For 11 crystals that contain tungsten we have calculated the volume per atom, maximum zone-centre phonon frequency without LO shift, formation energy and minimum optical phonon frequency with PBEsol, using the unnamed plane-wave code, and the results are collected in the following table.

| crystal | volume per atom (Å³) | max. phonon at Γ, no LO shift (cm⁻¹) | formation energy (eV/atom) | min. optical phonon at Γ (cm⁻¹) |
|---|---|---|---|---|
| TiRuWC (P6_3mc) | 12.45 | 691.36 | -0.37 | 41.5 |
| Nb4WMo5 (P4/mmm) | 16.15 | 264.68 | -0.11 | 52.2 |
| NbW5 (Cmmm) | 15.94 | 230.41 | -0.03 | 63.1 |
| HfWMoC3 (P3m1) | 10.77 | 669.06 | -0.29 | 72.8 |
| Ta8W (I4/mmm) | 17.42 | 158.39 | -0.02 | 81.8 |
| RuWN2 (P3m1) | 11.14 | 729.96 | 0.06 | 86.0 |
| TiIrRuW (P4mm) | 14.79 | 292.02 | -0.18 | 89.0 |
| Ti2W2SiGe (P4mm) | 15.61 | 384.73 | -0.40 | 113.9 |
| Zr2Nb2ReW (C2/m) | 18.57 | 315.91 | -0.17 | 123.5 |
| TiTaW2 (P2/m) | 16.10 | 270.51 | -0.04 | 125.1 |
| VWSi2Ge2 (Amm2) | 13.79 | 371.37 | -0.29 | 137.4 |

The table suggests that the maximum zone-centre phonon frequency without LO shift generally runs against the volume per atom: crystals whose volume per atom is larger mostly have a maximum zone-centre phonon frequency without LO shift that is lower. Looking closely, Zr2Nb2ReW and NbW5 do not fit the pattern. The volume per atom is 18.57 Å³ for Zr2Nb2ReW and 15.94 Å³ for NbW5, while the maximum zone-centre phonon frequency without LO shift is 315.91 cm⁻¹ for Zr2Nb2ReW and 230.41 cm⁻¹ for NbW5, so the maximum zone-centre phonon frequency without LO shift of Zr2Nb2ReW is higher. Averaging over the 3 crystals that contain ruthenium, we obtain a maximum zone-centre phonon frequency without LO shift of 571.11 cm⁻¹, whereas the rest of the table gives 333.13 cm⁻¹.